Computed density and volume per atom across crystals that contain nitrogen

None of the values below were measured. The density and volume per atom of these 8 crystals that contain nitrogen were calculated with AM05 in SIESTA 5.4.2. The column for mean atomic mass is the exception here: it is read off the formula, not computed.

| crystal | structure | density (g/cm³) | mean atomic mass (u) | volume per atom (Å³) |
|---|---|---|---|---|
| Li3AgH8N4 | I-4 | 2.3 | 12.05 | 8.58 |
| TiNbMo2N4 | Pmmm | 8.1 | 48.59 | 9.94 |
| TiNb3N4 | R-3m | 7.8 | 47.83 | 10.25 |
| LuSc2AlN4 | I-4m2 | 6.5 | 43.49 | 11.12 |
| Hf5TiN6 | P4/mmm | 12.7 | 85.36 | 11.13 |
| YSc4N5 | I4/mmm | 4.7 | 33.88 | 11.90 |
| Al2GaAsN4 | I-42m | 4.4 | 31.83 | 12.01 |
| ScV2IN2 | P-6m2 | 6.1 | 50.29 | 13.68 |

- ScV2IN2 tops the list for volume per atom with 13.68 Å³, while Li3AgH8N4 comes last with 8.58 Å³.
- In this table, volume per atom and mean atomic mass show no clear relation to each other.
- With a volume per atom of 11.12 Å³ against 11.13 Å³, LuSc2AlN4 and Hf5TiN6 are close in that respect. Their mean atomic masses are not, at 43.49 u and 85.36 u.
- Among the 3 crystals that contain scandium, the mean volume per atom is 12.23 Å³. For all the others it is 10.38 Å³.